Table of computed volume per atom, density, lattice parameter c and effective electron mass for crystals of space group P31m that contain oxygen

This table collects the calculated volume per atom, density, lattice parameter c and effective electron mass of 7 crystals of space group P31m that contain oxygen. GPAW serves for all calculations, which use PBE.

```
crystal,volume per atom (Å³),density (g/cm³),c (Å),electron mass (mₑ)
MgZn5O6,12.3,5.03,5.28,0.2
Mg5ZnO6,12.2,3.20,5.17,0.3
LuY3Al2O9,12.9,5.49,6.41,0.4
Na2SeO,20.2,2.90,4.95,0.4
Lu2Y3AlO9,13.2,6.60,6.04,0.4
Na2SO,18.0,2.17,4.84,0.5
K6SO5,20.8,2.31,5.24,0.7
```

A larger effective electron mass mostly goes with a larger volume per atom in this set. Compared with MgZn5O6, Mg5ZnO6 has a larger effective electron mass (0.3 mₑ against 0.2 mₑ), yet a smaller volume per atom (12.2 Å³ against 12.3 Å³), contrary to the trend. The table spans volume per atom values between 12.2 Å³, for Mg5ZnO6, and 20.8 Å³, for K6SO5.